### Calculated mean nearest-neighbour distance, transverse speed of sound and maximum zone-centre phonon frequency without LO shift for crystals that contain niobium

This entry covers 8 crystals that contain niobium. Their mean nearest-neighbour distance, transverse speed of sound and maximum zone-centre phonon frequency without LO shift come from GFN1-xTB calculations run in tblite.

```
crystal          mean nearest-neighbour distance (Å)  transverse speed of sound (km/s)  max. phonon at Γ, no LO shift (cm⁻¹)
NbSi5C6 (P3m1)                                1.9381                              5.25                                 820.9
NbSi3C4 (P-4m2)                               1.9414                              4.56                                 754.6
NbW6 (C2/m)                                   2.7657                              2.90                                 255.3
NbSi3Ge2C2 (Cm)                               2.1009                              2.86                                 820.1
NbW6 (Fmmm)                                   2.7785                              2.83                                 280.7
Nb7V (I4/mmm)                                 2.8276                              2.25                                 208.8
Nb5S4 (I4/m)                                  2.5868                              2.25                                 219.6
NbSi3Ge3C (R3m)                               2.1512                              1.84                                 681.9
```

The highest maximum zone-centre phonon frequency without LO shift belongs to NbSi5C6, and the lowest to Nb7V. In general, where the mean nearest-neighbour distance is larger, the maximum zone-centre phonon frequency without LO shift is lower, with some exceptions. NbW6 (Fmmm) and Nb5S4 go against this: NbW6 (Fmmm) has a mean nearest-neighbour distance of 2.7785 Å and Nb5S4 one of 2.5868 Å, but the maximum zone-centre phonon frequency without LO shift is 280.7 cm⁻¹ for NbW6 (Fmmm) and 219.6 cm⁻¹ for Nb5S4, so that of NbW6 (Fmmm) is higher. On average, the maximum zone-centre phonon frequency without LO shift comes to 769.4 cm⁻¹ for the 4 crystals that contain carbon and to 241.1 cm⁻¹ for the remaining ones.